# Calculated values for crystals of space group P-31m, formation energies

The following table gives calculated formation energies for 10 crystals of space group P-31m. The calculations used PBEsol and were carried out in VASP 6.6.1. The mean atomic mass in the table is not a calculated result. It follows directly from the formula.

\begin{tabular}{lrr}
\hline
crystal & mean atomic mass (u) & formation energy (eV/atom) \\
\hline
Al2MoO6 & 27.3 & -2.590 \\
SrPbSb4O12 & 54.1 & -1.767 \\
V6CN2 & 38.4 & -0.949 \\
Nb6CN2 & 66.4 & -0.943 \\
Ta6CN2 & 125.1 & -0.924 \\
CaZnTe2 & 90.2 & -0.787 \\
Cr2N & 39.3 & -0.556 \\
MgNi5Te6 & 90.3 & -0.236 \\
Mn2Ir7 & 161.7 & -0.083 \\
Ni2Ir7 & 162.5 & 0.043 \\
\hline
\end{tabular}

The table shows a positive tendency between mean atomic mass and formation energy. A higher mean atomic mass mostly comes with a higher formation energy. Nb6CN2 and Cr2N go against this tendency. The mean atomic mass of Nb6CN2 (66.4 u) is higher than that of Cr2N (39.3 u), yet its formation energy (−0.943 eV/atom) is lower than the formation energy of Cr2N (−0.556 eV/atom).